A table of films that contain antimony with band gap and electron affinity

We ran PBE in CP2K on 9 films that contain antimony. What came out is the band gap and electron affinity you see in the table. We didn't relax the structures in this step. They'd been relaxed with PBEsol before.

<table>
<tr><th>crystal</th><th>crystal structure</th><th>film</th><th>band gap (eV)</th><th>electron affinity (eV)</th></tr>
<tr><td>K3Sb(110)</td><td>Fm-3m</td><td>5.9 Å</td><td>0.2</td><td>2.03</td></tr>
<tr><td>Na3Sb(0001)</td><td>P6_3/mmc</td><td>18.9 Å</td><td>0.6</td><td>2.28</td></tr>
<tr><td>LaSbO4(010)</td><td>Pbcn</td><td>12.9 Å</td><td>2.6</td><td>2.48</td></tr>
<tr><td>SrCuSb(11-20)</td><td>P6_3/mmc</td><td>6.7 Å</td><td>0.3</td><td>3.51</td></tr>
<tr><td>Ga5SbAs4(100)</td><td>Imm2</td><td>8.1 Å</td><td>0.9</td><td>3.89</td></tr>
<tr><td>GaIn2SbAs2(11-20)</td><td>P3m1</td><td>8.6 Å</td><td>0.8</td><td>3.92</td></tr>
<tr><td>Al2In3SbP4(010)</td><td>Cm</td><td>4.1 Å</td><td>1.7</td><td>3.92</td></tr>
<tr><td>Ir2SbAsS2(001)</td><td>P2_1</td><td>17.7 Å</td><td>0.5</td><td>4.49</td></tr>
<tr><td>Al2SbP(11-20)</td><td>P3m1</td><td>6.1 Å</td><td>0.5</td><td>4.68</td></tr>
</table>

Which crystal has the largest band gap? That's LaSbO4(010), at 2.6 eV. The smallest belongs to K3Sb(110), at 0.2 eV. What about the band gap and the electron affinity? In this table I don't see a clear link between them.